Volume per atom, density and formation energy across crystals of four elements

Below are 14 crystals of four elements. The volume per atom, density and formation energy in the table come from rev-vdW-DF2 calculations run in CP2K 2026.2. Unlike the other columns, the mean atomic mass comes from the formula, not from the calculations.

| crystal | volume per atom (Å³) | density (g/cm³) | formation energy (eV/atom) | mean atomic mass (u) |
|---|---|---|---|---|
| PtSn2Se2S4 (P-3m1) | 22.5 | 5.88 | -0.3759 | 79.85 |
| HfPtSe2S2 (P-3m1) | 21.8 | 7.57 | -0.9407 | 99.27 |
| NbGe2AsTe5 (P3m1) | 28.0 | 6.26 | -0.1407 | 105.68 |
| In2B2AsN3 (Cm) | 13.1 | 5.85 | 0.0357 | 46.03 |
| ReW2MoSe8 (Pm) | 21.5 | 8.25 | -0.4335 | 106.80 |
| GaAsTeSe2 (R3m) | 24.8 | 5.75 | -0.1665 | 86.04 |
| ScGaTeSe2 (R3m) | 25.2 | 5.27 | -0.9285 | 80.04 |
| HfTaCN (P3m1) | 11.3 | 14.21 | -1.3250 | 96.36 |
| ScAl4GaN6 (Cm) | 11.3 | 3.74 | -1.4824 | 25.55 |
| WMo3Te5Se3 (Pm) | 24.7 | 7.55 | -0.2930 | 112.22 |
| In4TeSeS4 (P1) | 25.2 | 5.23 | -0.5331 | 79.41 |
| SrCaBrN (P2/m) | 22.8 | 4.03 | -1.5891 | 55.40 |
| Sc3GeSbSe7 (P3m1) | 25.0 | 4.89 | -1.1517 | 73.50 |
| Cs2PdI2Br4 (I4/mmm) | 35.7 | 4.89 | -1.2977 | 105.07 |

There is a tendency for the mean atomic mass to be higher where the density is higher. PtSn2Se2S4 and Cs2PdI2Br4 go against this: the density of PtSn2Se2S4 is higher (5.88 g/cm³ against 4.89 g/cm³), yet its mean atomic mass is lower (79.85 u against 105.07 u). The heavier atoms of Cs2PdI2Br4 would raise its density, but its volume per atom is 35.7 Å³ against 22.5 Å³ for PtSn2Se2S4. Density is the ratio of the two quantities, and the volume difference outweighs the mass difference. The extremes of the density are HfTaCN at 14.21 g/cm³ and ScAl4GaN6 at 3.74 g/cm³.